# Elastic constant C33 and longitudinal speed of sound of crystals of space group P3m1: calculated values

The following table holds the elastic constant C33 and longitudinal speed of sound of 14 crystals of space group P3m1. The values come from calculations in UPET 0.3.1 with PET-MAD-S 1.6.

| crystal | C33 (GPa) | longitudinal speed of sound (km/s) |
|---|---|---|
| VW3CN3 | 681 | 6.21 |
| Hf2WCN2 | 648 | 6.03 |
| TaNbN2 | 619 | 5.78 |
| TiNb2MoN4 | 550 | 8.00 |
| HfTa2CN2 | 373 | 5.28 |
| GaInB2Sb2P2 | 214 | 5.34 |
| InBSbP | 196 | 5.00 |
| Si11Ge | 194 | 7.84 |
| LuZnAgP2 | 152 | 4.00 |
| In3SbAsP | 101 | 3.99 |
| Mg2Zn2TeSe3 | 96 | 4.17 |
| MgZn5Te5S | 95 | 3.87 |
| CdHgSeS | 83 | 3.35 |
| CdHg2Te2Se | 69 | 2.78 |

Crystals with a higher elastic constant C33 tend to have a higher longitudinal speed of sound. The tendency does not hold for TaNbN2 compared with Si11Ge. Although the elastic constant C33 of TaNbN2 is higher, at 619 GPa against 194 GPa, its longitudinal speed of sound of 5.78 km/s is lower than the 7.84 km/s of Si11Ge. The comparison of VW3CN3 with TiNb2MoN4 gives a further exception. Although the elastic constant C33 of VW3CN3 is higher (681 GPa against 550 GPa), its longitudinal speed of sound is lower than that of TiNb2MoN4 (6.21 km/s against 8.00 km/s). In the table, the elastic constant C33 of VW3CN3 (681 GPa) is the highest, and that of CdHg2Te2Se (69 GPa) the lowest.